**Table of shear modulus, elastic constant C11, bulk modulus and elastic constant C44 for crystals of two elements**

The table below gives the shear modulus, elastic constant C11, bulk modulus and elastic constant C44 of 12 crystals of two elements, calculated with PW91 in Quantum ESPRESSO.

```json
[
  {"crystal": "LaIn3 (Cu3Au type)", "shear modulus (GPa)": 27.25, "C11 (GPa)": 83.16, "bulk modulus (GPa)": 50, "C44 (GPa)": 29},
  {"crystal": "YIn3 (Cu3Au type)", "shear modulus (GPa)": 24.16, "C11 (GPa)": 84.51, "bulk modulus (GPa)": 54, "C44 (GPa)": 25},
  {"crystal": "AlSb (wurtzite)", "shear modulus (GPa)": 28.65, "C11 (GPa)": 91.12, "bulk modulus (GPa)": 49, "C44 (GPa)": 23},
  {"crystal": "InP (wurtzite)", "shear modulus (GPa)": 30.94, "C11 (GPa)": 104.32, "bulk modulus (GPa)": 59, "C44 (GPa)": 26},
  {"crystal": "AlAs (wurtzite)", "shear modulus (GPa)": 39.04, "C11 (GPa)": 125.07, "bulk modulus (GPa)": 68, "C44 (GPa)": 32},
  {"crystal": "YBi (rock salt)", "shear modulus (GPa)": 31.46, "C11 (GPa)": 130.41, "bulk modulus (GPa)": 55, "C44 (GPa)": 21},
  {"crystal": "YS (rock salt)", "shear modulus (GPa)": 43.08, "C11 (GPa)": 227.85, "bulk modulus (GPa)": 95, "C44 (GPa)": 23},
  {"crystal": "CoSi2 (fluorite)", "shear modulus (GPa)": 65.25, "C11 (GPa)": 238.32, "bulk modulus (GPa)": 180, "C44 (GPa)": 86},
  {"crystal": "InN (rock salt)", "shear modulus (GPa)": 94.80, "C11 (GPa)": 249.94, "bulk modulus (GPa)": 160, "C44 (GPa)": 119},
  {"crystal": "YN (rock salt)", "shear modulus (GPa)": 121.69, "C11 (GPa)": 317.57, "bulk modulus (GPa)": 161, "C44 (GPa)": 125},
  {"crystal": "ZrN (rock salt)", "shear modulus (GPa)": 151.41, "C11 (GPa)": 534.88, "bulk modulus (GPa)": 252, "C44 (GPa)": 120},
  {"crystal": "HfN (rock salt)", "shear modulus (GPa)": 157.29, "C11 (GPa)": 587.28, "bulk modulus (GPa)": 271, "C44 (GPa)": 119}
]
```

The highest bulk modulus in the table belongs to HfN, at 271 GPa, and the lowest to AlSb, at 49 GPa. On the whole, a higher bulk modulus goes with a higher shear modulus.

The tendency does not hold for YIn3 and AlSb. Here the crystal with the higher bulk modulus, YIn3 (54 GPa against 49 GPa), has the lower shear modulus (24.16 GPa against 28.65 GPa). The 4 crystals that contain nitrogen have a mean bulk modulus of 211 GPa, against 76 GPa for the rest.